Here you will find calculated values of the maximum atomic spin moment and density of states near the Fermi level for 7 point defects in crystals that contain iridium. The calculations were done with PBE in VASP 6.6.1.

| crystal | crystal structure | defect | max. spin moment of an atom (μB) | DOS within 0.4 eV of the Fermi level (states/eV per atom) |
|---|---|---|---|---|
| IrRu3O8 | Cmmm | V-doped, cell of 24 atoms | 0.3 | 0.6 |
| IrRu4 | P-3m1 | 4.17% Mn | 1.0 | 0.9 |
| IrMo3O8 | R-3 | O interstitial, cell of 25 atoms | 1.5 | 0.4 |
| Co2NiIr | P3m1 | 25% Li | 1.7 | 1.1 |
| FeNi4Ir2Ge | Pmmm | 6.25% Cu, −0.5% biaxial strain in the (100) plane | 2.9 | 0.9 |
| Ir | hcp | 2.78% Mn | 2.9 | 1.2 |
| Ir2P | antifluorite | Mn-doped, cell of 24 atoms | 2.9 | 0.3 |

In this table, the maximum atomic spin moment and the density of states near the Fermi level show no clear relation to each other.